**Data brief: mean nearest-neighbour distance and band gap of crystals of space group C2/m**

Using the unnamed code, r2SCAN calculations were carried out for 13 crystals of space group C2/m. The table holds their calculated mean nearest-neighbour distance and band gap. No calculation was needed for the mean atomic mass, which followed from the formula.

```
crystal     mean nearest-neighbour distance (Å)  band gap (eV)  mean atomic mass (u)
CaAu2Sn2                                 2.8380          0.000                   134
Pt5Si3Ge2                                2.4257          0.000                   120
In2NiAg                                  2.6607          0.000                    99
HfCu2Se3                                 2.4374          0.743                    90
TiMo2SnSe8                               2.5615          0.000                    83
BaW2S6                                   2.4176          0.779                    77
TaMo3N4                                  2.1677          0.000                    66
TaGaO4                                   1.8876          4.710                    52
Ca2LaTaO6                                2.1017          3.943                    50
YSc4N5                                   2.2292          0.395                    34
Li3In2CoO6                               2.0163          2.256                    34
Li3InCo2O6                               1.9710          1.903                    29
Sc2Si2O7                                 1.7082          4.950                    23
```

For the 5 entries that contain oxygen, the mean band gap came to 3.552 eV. For the others it came to 0.240 eV. The band gap mostly fell as the mean nearest-neighbour distance rose across the table. Against this, HfCu2Se3 had a larger mean nearest-neighbour distance than TaMo3N4 (2.4374 Å and 2.1677 Å), while its band gap was larger (0.743 eV and 0.000 eV).